# Basal-plane Drude plasma energy, transverse speed of sound and Young's modulus for a set of crystals that contain copper

So far, 16 crystals that contain copper have been calculated with PBEsol in the unnamed plane-wave code, and their basal-plane Drude plasma energy, transverse speed of sound and Young's modulus are listed in the table.

| crystal | structure | basal-plane Drude plasma energy (eV) | transverse speed of sound (km/s) | Young's modulus (GPa) |
|---|---|---|---|---|
| AlCuIr2 | P3m1 | 5.32 | 2.869 | 309 |
| Al2CuRu3 | P4/mmm | 6.55 | 3.455 | 278 |
| NiCuRu | P3m1 | 6.46 | 3.167 | 272 |
| Al3NiCu | P3m1 | 5.97 | 4.256 | 215 |
| AlCu2Ru | P-3m1 | 6.14 | 2.983 | 195 |
| Cu3AgPt2 | P3m1 | 7.52 | 2.256 | 191 |
| Al3CuPt | P3m1 | 5.63 | 3.191 | 190 |
| AlCuAgIr | P3m1 | 6.37 | 2.480 | 186 |
| NbAlCuAg | P4mm | 5.27 | 2.861 | 173 |
| NiCu2Ag | P4/mmm | 5.78 | 2.357 | 148 |
| Cu2AgPt | P4mm | 6.98 | 1.947 | 137 |
| Al3Cu | P4/mmm | 9.88 | 3.605 | 135 |
| Cu2AgRh | P4/mmm | 5.87 | 2.010 | 120 |
| Ti2CuRh | P4/mmm | 4.46 | 2.293 | 112 |
| Al4CuRh | I422 | 6.75 | 2.701 | 102 |
| Al3CuAg | P3m1 | 6.17 | 2.372 | 81 |

The highest basal-plane Drude plasma energy in the table belongs to Al3Cu, at 9.88 eV, and the lowest to Ti2CuRh, at 4.46 eV. Here, Young's modulus seems unrelated to basal-plane Drude plasma energy. Although AlCuIr2 and NbAlCuAg have nearly the same basal-plane Drude plasma energy (5.32 eV and 5.27 eV), their Young's moduli differ clearly, at 309 GPa and 173 GPa.